I calculated the minimum direct gap, effective electron mass and effective hole mass of 10 crystals that contain antimony with r2SCAN+rVV10, using VASP, and collected the results in the following table. The column with the mean atomic mass was added from the formulas and was not an output of the calculations.

```
crystal      structure  mean atomic mass (u)  minimum direct gap (eV)  electron mass (mₑ)  hole mass (mₑ)
K2Al2Sb2O7       P-3m1                 37.51                     3.94                 0.7            3.15
Li2VSbO6           R-3                 28.26                     2.20                 1.4            1.83
Ge2BiSb3Te8         Pm                124.31                     0.34                 0.2            0.45
LiScRhSb         F-43m                 69.14                     1.35                 0.5            0.33
GeBiSbSe4          R3m                102.75                     0.35                 1.0            0.33
ScSbTeSe2          R3m                 90.45                     0.89                 0.6            0.29
Al2SbAs            R3m                 62.66                     0.89                 0.1            0.22
Ge2Sb2Se5        P-3m1                 87.07                     0.33                 0.2            0.20
Al2GaSb3          Imm2                 81.49                     1.39                 0.2            0.16
SnBiSbTe4         R-3m                137.12                     0.54                 0.2            0.16
```

I found that a larger effective electron mass usually went together with a larger effective hole mass. An exception to this was ScSbTeSe2: its effective electron mass (0.6 mₑ) was larger than that of Ge2BiSb3Te8 (0.2 mₑ), but its effective hole mass (0.29 mₑ) was smaller than that of Ge2BiSb3Te8 (0.45 mₑ). Al2GaSb3 and Al2SbAs likewise went against the tendency. In our results Al2GaSb3 showed the larger effective electron mass (0.2 mₑ versus 0.1 mₑ) together with a smaller effective hole mass (0.16 mₑ versus 0.22 mₑ).

Calculations like these said nothing about whether the crystals can all be made. Some of them have never been more than paper structures.